Here we look at 9 sheets that contain antimony. Their minimum direct gap and energy above the bulk, as listed below, are results of calculations with PBE+D3, performed in SIESTA.

| crystal | form | minimum direct gap (eV) | energy above the bulk (J/m²) |
|---|---|---|---|
| Sb4SeS5 | 2 layers | 0.4 | 0.35 |
| BiSb3Te3Se3 | single layer | 1.0 | 0.38 |
| Sb2S3 | 3 layers | 0.4 | 0.39 |
| InBi2SbTe6 | 2 layers | 0.5 | 0.40 |
| BiSbTe3 | single layer | 1.1 | 0.40 |
| Bi2Sb2Te3Se3 | single layer | 1.1 | 0.43 |
| GeSnSb4Te8 | single layer | 0.4 | 0.45 |
| BiSbTe2Se | 2 layers | 0.5 | 0.50 |
| Sb2TeSeS | 2 layers | 0.4 | 0.52 |

Of the crystals in the table, Sb2TeSeS has the highest energy above the bulk, 0.52 J/m², and Sb4SeS5 has the lowest, 0.35 J/m². In this table, minimum direct gap and energy above the bulk show no clear relation to each other.